This table covers 7 point defects in crystals that contain cadmium. Their distance to the site's neighbours, density of states near the Fermi level and change in volume per atom were calculated with PBEsol using the unnamed code.

```
crystal     crystal structure                      defect  mean distance to neighbours (Å)  DOS within 0.4 eV of the Fermi level (states/eV per atom)  change in volume (%)
ZnCdO2                   R-3m                    7.14% Cl                           2.5591                                                        0.0                 5.691
RbCd4As3                 R-3m  Se-doped, cell of 32 atoms                           2.9848                                                        0.1                 0.973
Cd3SeS2                 P-3m1                      25% Bi                           3.1290                                                        0.1                 6.785
Cd4TeS3                  R-3m  Ga-doped, cell of 32 atoms                           2.6150                                                        0.2                -0.699
Cd2SnSe2S                P3m1                      25% Ga                           2.7572                                                        0.2                -1.605
Mg4CdTe4Se               R-3m  As-doped, cell of 30 atoms                           2.7561                                                        0.2                -1.607
CdSe                rock salt   S-doped, cell of 54 atoms                           2.7467                                                        0.3                -0.443
```

Cd3SeS2 with 25% Bi shows the largest change in volume per atom in the table (6.785 %), while As-doped Mg4CdTe4Se shows the smallest (-1.607 %). A higher density of states near the Fermi level goes, on the whole, with a smaller change in volume per atom. Against the trend, S-doped CdSe combines a higher density of states near the Fermi level than Cd2SnSe2S with 25% Ga (0.3 states/eV per atom versus 0.2 states/eV per atom) with a larger change in volume per atom (-0.443 % versus -1.605 %).